# Density of states near the Fermi level and work function for films with (10-11) faces

Here we collect 8 films with (10-11) faces. For each one the table gives the density of states near the Fermi level and work function, calculated with HSE06 using the unnamed plane-wave code. We did not relax the structures with the same method. They had already been relaxed with r2SCAN.

```
crystal        crystal structure    film  DOS within 0.2 eV of the Fermi level (states/eV per atom)  work function (eV)
Ta6Al7(10-11)               R-3m   8.7 Å                                                       0.45               3.983
BaSi2(10-11)              P6/mmm  14.5 Å                                                       0.31               3.046
Ir3W(10-11)             P6_3/mmc  12.9 Å                                                       0.55               4.799
Zr3O2(10-11)                R-3c   6.9 Å                                                       0.58               2.838
Ti(10-11)                 P6/mmm  11.4 Å                                                       0.74               4.022
HfB2(10-11)               P6/mmm   6.4 Å                                                       0.22               4.150
Ti6NO(10-11)               P-31c   8.0 Å                                                       0.55               3.157
Ta2N(10-11)                P-31m  13.4 Å                                                       0.36               3.557
```

The highest density of states near the Fermi level in the table belongs to Ti(10-11) (0.74 states/eV per atom). The lowest density of states near the Fermi level belongs to HfB2(10-11) (0.22 states/eV per atom). Knowing the density of states near the Fermi level of one of these crystals tells you little about its work function.